# A table of maximum zone-centre phonon frequency without LO shift, density and minimum optical phonon frequency for crystals that contain nitrogen

For 9 crystals that contain nitrogen, we calculated the maximum zone-centre phonon frequency without LO shift, density and minimum optical phonon frequency using MACE-MPA-0 as implemented in MACE, and the results are collected here.

```
crystal,structure,"max. phonon at Γ, no LO shift (cm⁻¹)",density (g/cm³),min. optical phonon at Γ (cm⁻¹)
Ga3In3B2N8,P3m1,1045.1,6.067,-134.4
AlGaInN3,Cmc2_1,716.2,5.571,84.1
Ti2SnN2O,I4mm,608.0,5.734,-40.2
Sc4AlN5,I4/m,571.1,4.218,102.2
LuTiN2,P4/mmm,563.4,9.092,157.8
Hf2Ti2WN5,Imm2,527.9,10.996,-56.0
HfNb5CN5,P3m1,522.6,8.953,-39.7
ZrNbVN3,Imm2,497.1,7.091,-81.6
TaCrN2,P4/mmm,429.9,11.055,-99.0
```

The density ranges from 4.218 g/cm³ for Sc4AlN5 to 11.055 g/cm³ for TaCrN2. Crystals with a higher density tend to have a lower maximum zone-centre phonon frequency without LO shift. The trend does not hold for Ga3In3B2N8 and Sc4AlN5. Although Ga3In3B2N8 has the higher density (6.067 g/cm³ versus 4.218 g/cm³), its maximum zone-centre phonon frequency without LO shift of 1045.1 cm⁻¹ is higher than the 571.1 cm⁻¹ of Sc4AlN5.

Following common practice, imaginary phonon frequencies appear as negative numbers in the table. Their presence means the structure, as given, is not stable.